# Calculated minimum direct gaps of crystals of space group Pmm2

For 10 crystals of space group Pmm2, the table gives minimum direct gaps as calculated with TPSS in VASP. All structures come from an earlier relaxation with PBEsol, a different method. Only the formula is needed for the mean atomic mass, so this column is not a calculated result.

```json
[
  {"crystal": "Al4As3P", "mean atomic mass (u)": 45.5, "minimum direct gap (eV)": 1.470},
  {"crystal": "AlGaSbP", "mean atomic mass (u)": 62.4, "minimum direct gap (eV)": 0.479},
  {"crystal": "Al4In4Sb5As3", "mean atomic mass (u)": 87.5, "minimum direct gap (eV)": 0.436},
  {"crystal": "GaInAsP", "mean atomic mass (u)": 72.6, "minimum direct gap (eV)": 0.462},
  {"crystal": "CsGaSO", "mean atomic mass (u)": 62.7, "minimum direct gap (eV)": 0.720},
  {"crystal": "CaZr2PbO6", "mean atomic mass (u)": 52.6, "minimum direct gap (eV)": 3.675},
  {"crystal": "ZrHfTi2O8", "mean atomic mass (u)": 41.1, "minimum direct gap (eV)": 2.404},
  {"crystal": "Sr2NbBiO6", "mean atomic mass (u)": 57.3, "minimum direct gap (eV)": 2.146},
  {"crystal": "AlGaSbAs", "mean atomic mass (u)": 73.3, "minimum direct gap (eV)": 0.440},
  {"crystal": "BaZr2PbO6", "mean atomic mass (u)": 62.3, "minimum direct gap (eV)": 3.566}
]
```

Crystals with a larger minimum direct gap mostly have a lower mean atomic mass, though not without exceptions. Against the trend, the mean atomic mass of BaZr2PbO6 (62.3 u) is higher than that of Al4As3P (45.5 u), even though the minimum direct gap of BaZr2PbO6 is larger, 3.566 eV against 1.470 eV. At the top of the range, CaZr2PbO6 reaches a minimum direct gap of 3.675 eV. At the bottom stands Al4In4Sb5As3 with 0.436 eV. A mean minimum direct gap of 3.215 eV belongs to the 3 crystals that contain zirconium. For the remaining crystals it is 0.879 eV.